Calculated volume per atom, density and density of states near the Fermi level of crystals that contain zirconium

The volume per atom, density and density of states near the Fermi level given here for 9 crystals that contain zirconium were obtained by calculation, with revPBE as the method and VASP 6.6.1 as the code. The mean atomic mass listed here is derived from the formula, not computed by the workflow.

```
crystal   structure  volume per atom (Å³)  density (g/cm³)  DOS within 0.2 eV of the Fermi level (states/eV per atom)  mean atomic mass (u)
ZrB2         P6/mmm                10.403             6.00                                                        0.1                  37.6
ZrAlWC        P-6m2                15.254             8.55                                                        0.6                  78.5
ZrSe      NiAs type                20.344             6.95                                                        0.4                  85.1
ZrN       rock salt                12.272             7.12                                                        0.3                  52.6
ZrRuP         P-62m                15.512             7.97                                                        0.6                  74.4
Zr2SiC         R-3m                16.396             5.63                                                        0.4                  55.6
Zr2TaWN2       P4mm                15.068            10.57                                                        0.8                  95.9
ZrC       rock salt                13.206             6.49                                                        0.2                  51.6
ZrNbN2       P4/mmm                11.566             7.61                                                        0.5                  53.0
```

Among all entries, Zr2TaWN2 shows the highest density of states near the Fermi level and ZrB2 the lowest density of states near the Fermi level, with values of 0.8 states/eV per atom and 0.1 states/eV per atom respectively. The two properties tend to move together: where the density is higher, the density of states near the Fermi level is usually higher too. The comparison between ZrC and Zr2SiC departs from this pattern, since ZrC has the higher density, 6.49 g/cm³ against 5.63 g/cm³, while its density of states near the Fermi level is lower, 0.2 states/eV per atom against 0.4 states/eV per atom.